# The effective electron mass, minimum direct gap and volume per atom of crystals of space group Fm-3m

The following table gives calculated effective electron mass, minimum direct gap and volume per atom for 6 crystals of space group Fm-3m. The calculations used MS2 as implemented in GPAW. Mean atomic masses in the table follow from the formulas and are not outputs of the calculations.

| crystal | mean atomic mass (u) | electron mass (mₑ) | minimum direct gap (eV) | volume per atom (Å³) |
|---|---|---|---|---|
| Ag2SiF6 | 39.76 | 0.49 | 2.757 | 12.64 |
| K2SiF6 | 24.47 | 0.56 | 8.089 | 14.63 |
| Rb2SiF6 | 34.78 | 0.54 | 7.833 | 16.77 |
| Li3Sb | 35.65 | 0.36 | 2.929 | 17.21 |
| Cs2SiF6 | 45.32 | 0.52 | 7.745 | 19.59 |
| K3Sb | 59.76 | 0.16 | 1.293 | 37.71 |

On the whole, the mean atomic mass increases with the volume per atom, though the trend admits exceptions. One departure from the trend concerns Rb2SiF6 and Ag2SiF6. The volume per atom is 16.77 Å³ for Rb2SiF6 and 12.64 Å³ for Ag2SiF6, while the mean atomic mass is 34.78 u and 39.76 u respectively, so the mean atomic mass of Rb2SiF6 is lower. In the series K2SiF6 14.63 Å³, Rb2SiF6 16.77 Å³, Cs2SiF6 19.59 Å³, where one element moves down its group of the periodic table, the volume per atom rises at each step. The volume per atom ranges from 12.64 Å³ for Ag2SiF6 to 37.71 Å³ for K3Sb.